This table gives the formation energy, density of states near the Fermi level and Fermi velocity of 9 crystals that contain indium. The values are results of calculations with PBE in GPAW 26.7.0.

| crystal | formation energy (eV/atom) | DOS within 0.2 eV of the Fermi level (states/eV per atom) | mean Fermi velocity (×10⁵ m/s) |
|---|---|---|---|
| InCu2Ag (F-43m) | 0.07 | 0.28 | 12.6 |
| Zn3In (Pmm2) | 0.11 | 0.34 | 11.3 |
| InBi (NiAs type) | 0.08 | 0.63 | 7.8 |
| ZnInNiP (P3m1) | -0.13 | 0.40 | 7.1 |
| InIrBi (half-Heusler) | -0.04 | 0.46 | 6.7 |
| NaInSe (P4/mmm) | -0.46 | 0.34 | 6.4 |
| ScInAg2 (Heusler) | -0.33 | 0.41 | 6.1 |
| ScInCu2 (Heusler) | -0.34 | 0.38 | 6.0 |
| TaInS2 (P-6m2) | -0.89 | 0.37 | 4.9 |

The Fermi velocity spans a range from 4.9 ×10⁵ m/s for TaInS2 to 12.6 ×10⁵ m/s for InCu2Ag. Crystals with a higher formation energy tend to have a higher Fermi velocity as well. The rule is not strict. Not every pair follows this. Zn3In has a formation energy of 0.11 eV/atom, and InCu2Ag one of 0.07 eV/atom. The Fermi velocity of Zn3In is lower, however, at 11.3 ×10⁵ m/s compared with 12.6 ×10⁵ m/s.